Minimum direct gaps for a set of crystals of space group R-3c

For 12 crystals of space group R-3c I computed the minimum direct gaps with HSE06@PBE in GPAW, and the results are collected in the table below. Before these calculations, all structures had been relaxed with r2SCAN. The mean atomic mass column comes straight from the chemical formula rather than from the calculations.

| crystal | mean atomic mass (u) | minimum direct gap (eV) |
|---|---|---|
| InBr3 | 89 | 2.010 |
| Li2Ta4O11 | 54 | 5.470 |
| CdGeO3 | 47 | 2.744 |
| Lu2Te3 | 147 | 2.123 |
| InCl3 | 55 | 3.289 |
| AgNO3 | 34 | 3.496 |
| In2O3 | 56 | 2.641 |
| MgSiO3 | 20 | 5.774 |
| LaAlO3 | 43 | 5.789 |
| InF3 | 43 | 6.395 |
| Al2O3 | 20 | 8.125 |
| Lu2Se3 | 117 | 3.260 |

On the whole, a higher mean atomic mass goes along with a smaller minimum direct gap in this set. This does not hold for InCl3 and CdGeO3: the mean atomic mass of InCl3 is higher (55 u compared with 47 u), but its minimum direct gap is larger, 3.289 eV against 2.744 eV.

InF3 and MgSiO3 also go against the trend: InF3 has the higher mean atomic mass (43 u against 20 u), yet its minimum direct gap is larger, at 6.395 eV compared with 5.774 eV for MgSiO3. The minimum direct gap decreases monotonically through InF3 6.395 eV, InCl3 3.289 eV, InBr3 2.010 eV, which differ only by one element moving down its group.